Computed band gap, electron affinity and ionisation energy for single layers

All entries are calculated values: the band gap, electron affinity and ionisation energy of 17 single layers, computed with PW91 using GPAW 26.7.0. All values refer to crystal structures that had been relaxed with PBEsol in an earlier step.

```
crystal,band gap (eV),electron affinity (eV),ionisation energy (eV)
CaMg2Cl6,5.592,2.675,8.27
CaMg2Br6,4.678,2.749,7.43
SnSO4,4.410,3.339,7.75
CaMg2I6,3.675,2.789,6.46
NaBiCl4,2.841,4.747,7.59
InCl,2.770,2.405,5.18
KBiCl4,2.693,4.748,7.44
GaIn2S3,2.149,4.250,6.40
GeSnSeO3,2.024,4.710,6.73
WMoS4,1.806,4.052,5.86
AgBiCl4,1.521,4.530,6.05
BiSbTe3,0.844,4.114,4.96
GeSnBi4Te8,0.641,4.295,4.94
GeSnBi4S8,0.610,5.256,5.87
GeSnBi4Se8,0.460,4.956,5.42
Ti2Se3S,0.400,5.671,6.07
GeSnSe4,0.254,5.513,5.77
```

A higher ionisation energy is, for most entries, accompanied by a larger band gap. One exception concerns Ti2Se3S and InCl. The ionisation energy is higher for Ti2Se3S (6.07 eV) than for InCl (5.18 eV), whereas the band gap is smaller for Ti2Se3S (0.400 eV) than for InCl (2.770 eV).

Likewise, GeSnSe4 combines a higher ionisation energy than GeSnBi4Te8 (5.77 eV versus 4.94 eV) with a smaller band gap (0.254 eV versus 0.641 eV). Separating the 3 crystals that contain calcium from the others gives mean ionisation energies of 7.39 eV and 6.15 eV, respectively. The ionisation energy ranges from 4.94 eV for GeSnBi4Te8 to 8.27 eV for CaMg2Cl6.